### Computed values of band gaps in crystals that contain aluminium

VASP was used with SCAN to calculate band gaps. The calculations cover 10 crystals that contain aluminium. The table below gives the results. The crystal structures were relaxed beforehand with PBEsol. The mean atomic mass is fixed by the composition. The calculations play no part in it.

```json
[
  {"crystal": "Hf3TiAlSi3", "structure": "Pm", "band gap (eV)": 0.000, "mean atomic mass (u)": 86.82},
  {"crystal": "AlSbAsN", "structure": "P3m1", "band gap (eV)": 0.000, "mean atomic mass (u)": 59.42},
  {"crystal": "Al3Ga2Sb2As3", "structure": "R3m", "band gap (eV)": 0.000, "mean atomic mass (u)": 68.87},
  {"crystal": "AlTlAsP", "structure": "P3m1", "band gap (eV)": 0.000, "mean atomic mass (u)": 84.31},
  {"crystal": "Ba2NbAlO6", "structure": "P4/mmm", "band gap (eV)": 0.676, "mean atomic mass (u)": 49.05},
  {"crystal": "Al2GaSb3", "structure": "Cm", "band gap (eV)": 0.766, "mean atomic mass (u)": 81.49},
  {"crystal": "InAlN2", "structure": "R3m", "band gap (eV)": 1.213, "mean atomic mass (u)": 42.45},
  {"crystal": "AlGaAsP", "structure": "Pmc2_1", "band gap (eV)": 1.363, "mean atomic mass (u)": 50.65},
  {"crystal": "CaZrAl2O6", "structure": "P4/mmm", "band gap (eV)": 2.182, "mean atomic mass (u)": 28.13},
  {"crystal": "Ta3Al3N8", "structure": "Pm", "band gap (eV)": 2.356, "mean atomic mass (u)": 52.56}
]
```

Of the crystals in the table, 4 contain arsenic. Their mean band gap is 0.341 eV. For the rest the mean is 1.199 eV. In this table, a larger band gap tends to go with a lower mean atomic mass. The tendency has exceptions. Compare Ta3Al3N8 with InAlN2. The band gap is 2.356 eV for Ta3Al3N8 and 1.213 eV for InAlN2, so it is larger for Ta3Al3N8. The mean atomic mass is 52.56 u for Ta3Al3N8 and 42.45 u for InAlN2, which is higher for Ta3Al3N8.

Whether each crystal can be made is not determined by calculations of this kind. Some are known only on paper.